Table of maximum shift of a host atom, outward shift of the neighbours and defect formation energy: point defects in crystals that contain carbon

Here we compare 9 point defects in crystals that contain carbon by their maximum shift of a host atom, outward shift of the neighbours and defect formation energy. The values are not measured but calculated, with MACE-MPA-0 in MACE 0.3.16.

```
crystal    crystal structure                                                                defect  max. shift of a host atom (Å)  mean outward shift of neighbours (Å)  defect formation energy (eV)
MoSi4C5                 P3m1                             C vacancy (site 3 of 5), cell of 39 atoms                          0.084                                   0.0                         3.073
Hf3Al4C6                R-3m                     Al-on-Hf antisite (site 2 of 2), cell of 52 atoms                          0.028                                   0.0                         3.655
TaNb5C2N4                 Cm                             N vacancy (site 3 of 4), cell of 23 atoms                          0.070                                   0.0                         1.923
TaC                   I4/mmm  C vacancy, −1.6% biaxial strain in the (001) plane, cell of 31 atoms                          0.071                                   0.0                         0.087
Zr2CN                   R-3m                                           N vacancy, cell of 27 atoms                          0.079                                   0.1                         3.353
HfTiC2                  R-3m                                          Ti vacancy, cell of 27 atoms                          0.126                                   0.1                         7.779
Sc2CS                    R3m                                           C vacancy, cell of 27 atoms                          0.236                                   0.2                         0.071
Al2CS                    R3m                                     S-on-C antisite, cell of 28 atoms                          0.393                                   0.4                        -0.798
Ge5C                   P-62m                                           C vacancy, cell of 35 atoms                          0.461                                   0.5                         0.043
```

Crystals with a larger maximum shift of a host atom mostly have a larger outward shift of the neighbours as well. Not every pair fits, however. For the C vacancy in MoSi4C5 and the N vacancy in Zr2CN the maximum shift of a host atom is 0.084 Å and 0.079 Å, and the outward shift of the neighbours is 0.0 Å and 0.1 Å, so the larger maximum shift of a host atom here goes with the smaller outward shift of the neighbours. The maximum shift of a host atom ranges from 0.028 Å for the Al-on-Hf antisite in Hf3Al4C6 to 0.461 Å for the C vacancy in Ge5C.

Defect energies here refer to neutral defects, where atoms are exchanged with the pure elements.